Below you will find 13 cadmium-doped crystals, each with its change in volume per atom, substitution energy and distance to the site's neighbours as calculated in VASP with PBEsol.

```
crystal     crystal structure                                                                defect  change in volume (%)  substitution energy (eV)  mean distance to neighbours (Å)
InAs                     R-3m   Cd-doped, +0.8% biaxial strain in the (111) plane, cell of 32 atoms                 −0.39                       0.4                           2.8389
LuSc3N4                  R-3m                                            Cd-doped, cell of 32 atoms                  1.13                       6.4                           2.3746
GaInP2                    R3m                                            Cd-doped, cell of 32 atoms                 −0.40                       0.8                           2.4886
Hg2SeS                   P3m1                                            Cd-doped, cell of 36 atoms                 −0.17                      −0.9                           2.5539
Ta6ZnNi                  Pm-3                                            Cd-doped, cell of 32 atoms                  0.97                       0.9                           2.9161
Ga5In3N8                 P3m1                                            Cd-doped, cell of 48 atoms                  1.48                       3.2                           2.2182
Al3InSb3As                R3m                                            Cd-doped, cell of 32 atoms                 −0.66                       0.3                           2.7347
Al2Ru                    Fddd                                            Cd-doped, cell of 24 atoms                  1.75                       2.2                           2.7095
AlGaO3                   C2/m                                            Cd-doped, cell of 30 atoms                  4.25                       7.3                           2.2167
Al2GaN3                  P3m1                                            Cd-doped, cell of 24 atoms                  2.93                       4.0                           2.1541
LiIO3                    P6_3                                            Cd-doped, cell of 30 atoms                  5.39                       3.8                           2.2783
LiMg7                   P-6m2  Cd-doped, +0.5% biaxial strain in the (0001) plane, cell of 24 atoms                 −0.52                      −0.3                           3.1353
AlGaIn2O6               P-6m2                                            Cd-doped, cell of 30 atoms                  0.62                       3.0                           2.2657
```

Of the crystals in the table, Cd-doped LiMg7 has the largest distance to the site's neighbours (3.1353 Å) and Cd-doped Al2GaN3 the smallest distance to the site's neighbours (2.1541 Å). There is a tendency for a higher substitution energy to go with a smaller distance to the site's neighbours. It is a tendency, not a strict rule. Compare Cd-doped Ta6ZnNi with Cd-doped Hg2SeS: the substitution energy is 0.9 eV for Cd-doped Ta6ZnNi and −0.9 eV for Cd-doped Hg2SeS, so Cd-doped Ta6ZnNi has the higher substitution energy. Even so, its distance to the site's neighbours of 2.9161 Å is larger than the 2.5539 Å of Cd-doped Hg2SeS. Among the 5 crystals that contain gallium, the distance to the site's neighbours averages 2.2687 Å, while the other crystals average 2.6927 Å. All defects here are neutral. Their energies are for atoms exchanged with the pure elements.